Crystals of space group I4mm that contain nitrogen: formation energy and lattice parameter a

In SevenNet 0.13.0, with SevenNet-0, the formation energy and lattice parameter a were calculated for 7 crystals of space group I4mm that contain nitrogen, and the table reports the results.

```
crystal   formation energy (eV/atom)   a (Å)
HfTi2N2O                     -1.9891  3.0983
ZrHfTiN3                     -1.7555  3.1714
Zr2HfCN2                     -1.5021  3.2727
ZrHfCrN3                     -1.2535  3.1277
YScInN3                      -1.1226  3.3499
ScAlInN3                     -0.8375  3.1772
AlGaInN3                     -0.2764  2.9587
```

Of all entries, YScInN3 shows the largest lattice parameter a and AlGaInN3 the smallest, with 3.3499 Å and 2.9587 Å respectively. In this table, the lattice parameter a and the formation energy show no clear relation. Nearly equal in lattice parameter a, at 3.1714 Å and 3.1772 Å, ZrHfTiN3 and ScAlInN3 still differ clearly in formation energy, at -1.7555 eV/atom and -0.8375 eV/atom.